Calculations with r2SCAN in GPAW 26.7.0 gave the maximum atomic spin moment and density of states near the Fermi level of the 12 crystals that contain manganese shown below. The mean atomic mass follows directly from each formula and is not a calculated quantity.

```
crystal        structure  max. spin moment of an atom (μB)  mean atomic mass (u)  DOS within 0.2 eV of the Fermi level (states/eV per atom)
Mn4AlInB4           Cmmm                              2.75                  40.5                                                      0.403
MnAlCu2          Heusler                              3.73                  52.3                                                      0.310
MnFeAs             P-62m                              3.40                  61.9                                                      0.374
MnCu2SnSe4         I-42m                              4.24                  77.1                                                      0.037
MnFeSb             P-62m                              3.60                  77.5                                                      0.694
La2MnAlSe6         Fm-3m                              3.73                  83.4                                                      0.198
MnSb           NiAs type                              3.75                  88.3                                                      0.403
MnCu2SnTe4         I-42m                              4.22                 101.4                                                      0.091
MnGa4Ir3           Im-3m                              3.23                 113.8                                                      0.566
MnPtSn          P4_2/mmc                              4.14                 122.9                                                      0.361
MnPtSb          P4_2/mmc                              4.16                 123.9                                                      0.395
MnAuSb      half-Heusler                              4.29                 124.6                                                      0.256
```

No crystal in the table exceeds the maximum atomic spin moment of MnAuSb, which is 4.29 μB. None falls below that of Mn4AlInB4, which is 2.75 μB. A larger maximum atomic spin moment generally goes with a lower density of states near the Fermi level. MnPtSb and La2MnAlSe6 depart from this. MnPtSb has the larger maximum atomic spin moment (4.16 μB against 3.73 μB), yet its density of states near the Fermi level is higher (0.395 states/eV per atom against 0.198 states/eV per atom). MnCu2SnTe4 and MnPtSb have nearly the same maximum atomic spin moment, 4.22 μB and 4.16 μB, but clearly different densities of states near the Fermi level, 0.091 states/eV per atom and 0.395 states/eV per atom. The 3 crystals that contain tin have a mean maximum atomic spin moment of 4.20 μB, against 3.63 μB for the others.